**Calculated Debye temperature, Poisson's ratio, longitudinal speed of sound and entropy at 298 K of crystals that contain titanium**

I ran PET-OMAD-S calculations in UPET 0.3.1 for 16 crystals that contain titanium, and the table gives the resulting Debye temperature, Poisson's ratio, longitudinal speed of sound and entropy at 298 K.

| crystal | structure | elastic Debye temperature (K) | Poisson's ratio | longitudinal speed of sound (km/s) | entropy at 298 K (J/(K·mol of atoms)) |
|---|---|---|---|---|---|
| TiIrSb | half-Heusler | 260.67 | 0.3832 | 4.76 | 33 |
| TiRe | CsCl type | 319.49 | 0.3525 | 4.89 | 30 |
| ZrTi2Os3 | P-3m1 | 368.51 | 0.2986 | 5.14 | 31 |
| TiPdGe | half-Heusler | 335.34 | 0.3412 | 5.25 | 30 |
| TiCu | Pnma | 367.39 | 0.3395 | 5.35 | 31 |
| TiCoSb | half-Heusler | 399.23 | 0.2946 | 5.66 | 28 |
| TiNbH4 | P4/mmm | 353.94 | 0.4316 | 5.84 | 11 |
| Ti3Ga | P6_3/mmc | 425.60 | 0.3045 | 6.04 | 29 |
| TiH2 | I4/mmm | 383.66 | 0.4362 | 6.43 | 9 |
| TiFe | CsCl type | 513.31 | 0.2938 | 6.62 | 25 |
| HfTiN2 | P4/mmm | 599.59 | 0.2580 | 6.94 | 19 |
| TiZnO3 | R-3 | 496.19 | 0.3661 | 6.99 | 19 |
| TiAl2 | Cmcm | 557.61 | 0.2315 | 7.18 | 24 |
| TiTaNbC3 | I4mm | 627.37 | 0.2546 | 7.27 | 18 |
| TiBe | CsCl type | 628.38 | 0.2574 | 7.67 | 18 |
| TiSiC2 | P3m1 | 690.99 | 0.3082 | 8.92 | 13 |

- The Debye temperature and the longitudinal speed of sound broadly rise together. Crystals with a higher Debye temperature mostly also have a higher longitudinal speed of sound.
- Compare ZrTi2Os3 with TiNbH4. The Debye temperature is 368.51 K for ZrTi2Os3 and 353.94 K for TiNbH4, so it is higher for ZrTi2Os3, yet the longitudinal speed of sound of ZrTi2Os3, 5.14 km/s, is lower than the 5.84 km/s of TiNbH4.
- At the upper end of the longitudinal speed of sound values is TiSiC2 with 8.92 km/s. At the lower end is TiIrSb with 4.76 km/s.